SevenNet calculations at the SevenNet-l3i5 level supplied the lattice parameter a and elastic constant C44 of the 8 crystals with the Heusler structure that contain silicon collected here.

| crystal | a (Å) | C44 (GPa) |
|---|---|---|
| CoNi2Si | 5.51 | 96.56 |
| Mn2FeSi | 5.60 | 162.29 |
| MnNi2Si | 5.68 | 82.17 |
| FeNi2Si | 5.68 | 48.76 |
| VNi2Si | 5.70 | 43.36 |
| Ru2SiGe | 5.97 | 21.88 |
| Ru2SiAs | 6.00 | 9.96 |
| Zn2FeSi | 6.10 | 35.70 |

The highest elastic constant C44 in the table belongs to Mn2FeSi, at 162.29 GPa, and the lowest elastic constant C44 to Ru2SiAs, at 9.96 GPa. A higher elastic constant C44 generally goes with a smaller lattice parameter a here, although individual crystals may not follow it. Mn2FeSi and CoNi2Si do not fit the pattern. The elastic constant C44 of Mn2FeSi, 162.29 GPa, is higher than that of CoNi2Si, 96.56 GPa, but its lattice parameter a is larger: 5.60 Å versus 5.51 Å.